The following table holds 9 crystals of space group Pmm2. For each of them the formation energy, volume per atom and density were calculated with PBEsol, and the program used was VASP.

| crystal | formation energy (eV/atom) | volume per atom (Å³) | density (g/cm³) |
|---|---|---|---|
| In3Bi2Sb | −0.01 | 28.7 | 8.5 |
| In3Ag3SnSb | 0.07 | 23.0 | 8.2 |
| In3Ni3Sn2 | 0.03 | 19.7 | 8.0 |
| Ta3Nb3Ga2 | −0.16 | 16.8 | 11.9 |
| Pt8SiGe3 | −0.31 | 15.2 | 16.5 |
| Ni3Cu3Sb2 | −0.07 | 13.2 | 9.6 |
| Cr2AuBiO6 | −1.28 | 12.1 | 8.3 |
| TaNb2WC4 | −0.22 | 11.1 | 11.2 |
| Co7IrSi4 | −0.45 | 10.9 | 9.1 |

In most of the table, the volume per atom grows with the formation energy, so that a higher formation energy tends to come with a larger volume per atom. In3Ag3SnSb and In3Bi2Sb go against this. Although In3Ag3SnSb has the higher formation energy of the two (0.07 eV/atom and −0.01 eV/atom), its volume per atom of 23.0 Å³ is smaller than the 28.7 Å³ of In3Bi2Sb. Of all the crystals in the table, In3Bi2Sb has the largest volume per atom, 28.7 Å³, and Co7IrSi4 the smallest, 10.9 Å³. The 3 crystals that contain indium have a mean volume per atom of 23.8 Å³, the others one of 13.2 Å³.